This page gives calculated density and volume per atom for 14 crystals that contain platinum. The calculations were done in LAMMPS 22 Jul 2025 at the EAM level. The mean atomic mass is not a calculated result. It follows directly from the formula.

```
crystal	structure	mean atomic mass (u)	density (g/cm³)	volume per atom (Å³)
AgAuPt3	P-1	178.0	19.2	15.423
NiAuPdPt	Cm	139.3	16.0	14.420
NiPt2	I4/mmm	149.6	18.5	13.441
Ni7Pt	Fm-3m	75.7	11.3	11.094
Fe3Co5Pt8	Amm2	126.4	16.3	12.855
Ag2AuPt3	P4/mmm	166.3	17.5	15.820
Co3Ni2Pt3	R3m	109.9	14.5	12.600
Al7Pt	I4/mmm	48.0	5.0	15.797
Fe2Ni2PdPt3	Pmmm	115.1	14.9	12.790
Ni5Pt	Pmmm	81.4	12.0	11.307
Au3Pt	P-6m2	196.5	19.7	16.580
PdPt	Imm2	150.8	17.0	14.754
TaPt2Mo	Pmm2	166.8	17.0	16.268
Al3Cu3Pt2	P-6m2	82.7	9.5	14.420
```

The volume per atom ranges from 11.094 Å³ for Ni7Pt up to 16.580 Å³ for Au3Pt. There is a rough trend that the volume per atom is larger where the mean atomic mass is higher. The trend breaks for Fe3Co5Pt8 and Al7Pt. Fe3Co5Pt8 has a mean atomic mass of 126.4 u and Al7Pt one of 48.0 u, yet the volume per atom is 12.855 Å³ for Fe3Co5Pt8 and 15.797 Å³ for Al7Pt, so smaller for Fe3Co5Pt8. Compare Ni5Pt and Al3Cu3Pt2. Their mean atomic masses are close, 81.4 u and 82.7 u, while their volumes per atom are clearly apart, 11.307 Å³ and 14.420 Å³. Averaged over the 6 crystals that contain nickel, the volume per atom is 12.609 Å³. For the rest it is 15.240 Å³.